The table below lists the defect formation energy and maximum shift of a host atom of 19 point defects in crystals that contain selenium. All values were calculated with PET-OMAD-S in UPET 0.3.1.

| crystal | crystal structure | defect | defect formation energy (eV) | max. shift of a host atom (Å) |
|---|---|---|---|---|
| MgCdSeS | R3m | S-on-Se antisite, cell of 28 atoms | -0.34 | 0.10 |
| Cd3Te2Se | C2 | Se-on-Te antisite, cell of 24 atoms | -0.32 | 0.14 |
| Ge2TeSe | Cm | Se-on-Te antisite (site 1 of 3), cell of 36 atoms | -0.29 | 0.14 |
| Sb2TeSe2 | – | Se-on-Te antisite, sheet, cell of 35 atoms | -0.21 | 0.04 |
| Pb2SeS | P3m1 | S-on-Se antisite, cell of 36 atoms | -0.11 | 0.09 |
| ZrHf2SeS5 | – | Hf-on-Zr antisite, sheet, cell of 36 atoms | -0.04 | 0.02 |
| Hg3Te2Se | P3m1 | H interstitial, cell of 25 atoms | 0.37 | 0.72 |
| PtSe2 | – | Se-on-Pt antisite, sheet, cell of 36 atoms | 0.51 | 0.14 |
| CdSe | rock salt | Se vacancy, cell of 31 atoms | 0.79 | 0.10 |
| As4Se3S3 | – | S vacancy (site 2 of 3), sheet, cell of 29 atoms | 1.25 | 0.35 |
| Sb4Te5Se | – | Sb vacancy (next to 1 Se and 5 Te), sheet, cell of 19 atoms | 1.31 | 1.72 |
| In5CuSe8 | F-43m | Cu-on-In antisite (4-fold site), cell of 28 atoms | 1.57 | 0.16 |
| Cd4TeSe2S | Pm | Cd interstitial, −1% biaxial strain in the (001) plane, cell of 33 atoms | 1.61 | 0.14 |
| SnPb3Se4 | Pm-3m | Sn-on-Se antisite (next to 4 Pb and 2 Sn), cell of 32 atoms | 1.84 | 0.02 |
| Pb6SeS5 | P-3m1 | S vacancy (site 3 of 3), cell of 35 atoms | 2.11 | 0.10 |
| Pb4TeSeS2 | C2/m | Se vacancy, cell of 31 atoms | 2.25 | 0.26 |
| Zn4TeSe2S | P-42m | Zn interstitial, cell of 33 atoms | 2.34 | 0.10 |
| MgSe3N | – | Se-on-Mg antisite, sheet, cell of 30 atoms | 2.71 | 0.13 |
| Nb2Se3 | P2_1/m | Se vacancy (5-fold site), cell of 29 atoms | 3.41 | 0.24 |

No clear relation between maximum shift of a host atom and defect formation energy can be seen in this table.

Here the defects carry no charge. Atoms are taken from or given to the pure elements when the energies are calculated.